### Selected crystals of space group P3m1 that contain phosphorus: calculated lattice parameter a and density

Values of lattice parameter a and density are given for 11 crystals of space group P3m1 that contain phosphorus. They were obtained from PBE+D3(BJ) calculations run in CP2K 2026.2. Mean atomic mass: computed from the formula, independent of the calculations.

| crystal | a (Å) | mean atomic mass (u) | density (g/cm³) |
|---|---|---|---|
| Al2AsP | 3.92 | 39.96 | 3.08 |
| Al2Ga2SbP3 | 3.96 | 51.01 | 3.79 |
| AlInAsP | 4.09 | 61.92 | 4.23 |
| GaSbP2 | 3.83 | 63.36 | 4.34 |
| GaSb2AsP2 | 3.88 | 75.02 | 4.54 |
| Al2Ga2Sb3P | 4.21 | 73.71 | 4.57 |
| Ga2AsP | 3.94 | 61.34 | 4.70 |
| In2AsP | 4.26 | 83.88 | 5.10 |
| In4Sb3P | 4.52 | 106.94 | 5.40 |
| Cu2PI | 3.78 | 71.24 | 5.47 |
| In2TlP3 | 4.21 | 87.82 | 5.51 |

A higher density mostly goes with a higher mean atomic mass in these crystals. A deviation: Ga2AsP has density 4.70 g/cm³ and mean atomic mass 61.34 u, while GaSbP2 has density 4.34 g/cm³ and mean atomic mass 63.36 u. Although the density of Ga2AsP is higher, its mean atomic mass is lower. Although its atoms are heavier, GaSbP2 is less dense than Ga2AsP. The reason is the volume per atom, which is 24.23 Å³ for GaSbP2 and 21.69 Å³ for Ga2AsP. A further exception is Cu2PI. Its density of 5.47 g/cm³ is higher than the 4.54 g/cm³ of GaSb2AsP2, yet its mean atomic mass of 71.24 u is lower than the 75.02 u of GaSb2AsP2. The lower density of GaSb2AsP2 compared with Cu2PI, in spite of heavier atoms, is due to the room the atoms take up. The volume per atom is 27.41 Å³ in GaSb2AsP2 and 21.64 Å³ in Cu2PI. Mean density: 3.92 g/cm³ for the 4 crystals that contain aluminium, 5.01 g/cm³ for the rest.